Here we collect calculated values of the Young's modulus and elastic constant C11 for 10 crystals of space group R-3 that contain oxygen. Every value comes from SevenNet-0+D3(BJ) calculations run in SevenNet.

| crystal | Young's modulus (GPa) | C11 (GPa) |
|---|---|---|
| LiBiO3 | 65 | 155 |
| Li8GeO6 | 158 | 196 |
| La2YAlO6 | 132 | 249 |
| La2LuAlO6 | 151 | 269 |
| GaInO3 | 170 | 293 |
| Sc4Zr3O12 | 203 | 313 |
| AlGaIn2O6 | 197 | 319 |
| Sc4ZrTi2O12 | 217 | 329 |
| Sc4Zr2TiO12 | 216 | 336 |
| Lu4Ti3O12 | 218 | 348 |

The elastic constant C11 and the Young's modulus tend to rise together: a higher elastic constant C11 mostly goes with a higher Young's modulus. One case running against this is La2YAlO6, whose elastic constant C11 (249 GPa) exceeds that of Li8GeO6 (196 GPa) while its Young's modulus (132 GPa) is lower than that of Li8GeO6 (158 GPa). For the Young's modulus, the extremes are Lu4Ti3O12 (218 GPa) and LiBiO3 (65 GPa), the former being the highest and the latter the lowest. Averaged over the 3 crystals that contain titanium, the Young's modulus is 217 GPa. For the remaining crystals it is 154 GPa.